### Computed data for point defects in crystals that contain magnesium: substitution energy, change in volume per atom, maximum gap near the Fermi level and distance to the site's neighbours

Listed below are the substitution energy, change in volume per atom, maximum gap near the Fermi level and distance to the site's neighbours of 9 point defects in crystals that contain magnesium. All values were calculated with PBE in the unnamed plane-wave code.

| crystal | crystal structure | defect | substitution energy (eV) | change in volume (%) | max. gap near the Fermi level (eV) | mean distance to neighbours (Å) |
|---|---|---|---|---|---|---|
| MgMnTe2 | P-4m2 | Ga-doped, cell of 32 atoms | 1.569 | -0.22 | 1.03 | 2.81 |
| MgZn2Cd2S5 | R3m | Se-doped, cell of 40 atoms | 0.417 | 0.76 | 1.50 | 2.52 |
| MgZn2O3 | P3m1 | Au-doped, cell of 36 atoms | 7.200 | 1.78 | 0.76 | 2.26 |
| MgRh2O4 | spinel | Au-doped, cell of 56 atoms | 5.907 | 1.34 | 0.52 | 2.23 |
| Mg3AlGaO6 | R3m | Cl-doped, cell of 44 atoms | 6.998 | 4.30 | 1.90 | 2.21 |
| MgZnSiGeO6 | R3 | Ga-doped, cell of 40 atoms | 4.505 | 1.79 | 2.89 | 2.16 |
| MgGeO3 | R-3 | Ga-doped, cell of 40 atoms | 4.174 | 1.47 | 3.06 | 2.11 |
| Mg2SnO4 | Imma | Ga-doped, cell of 28 atoms | 1.605 | -1.90 | 2.63 | 2.05 |
| MgBe3O4 | I-42m | Cu-doped, cell of 64 atoms | 4.808 | -0.08 | 4.06 | 1.94 |

The maximum gap near the Fermi level is largest for Cu-doped MgBe3O4 (4.06 eV) and smallest for Au-doped MgRh2O4 (0.52 eV). The crystals with a larger distance to the site's neighbours mostly have a smaller maximum gap near the Fermi level. One exception is Ga-doped MgMnTe2, whose distance to the site's neighbours (2.81 Å) is larger than that of Au-doped MgRh2O4 (2.23 Å) while its maximum gap near the Fermi level (1.03 eV) is larger than that of Au-doped MgRh2O4 (0.52 eV). Energies are reported for neutral defects, taking the pure elements as the source and sink of atoms.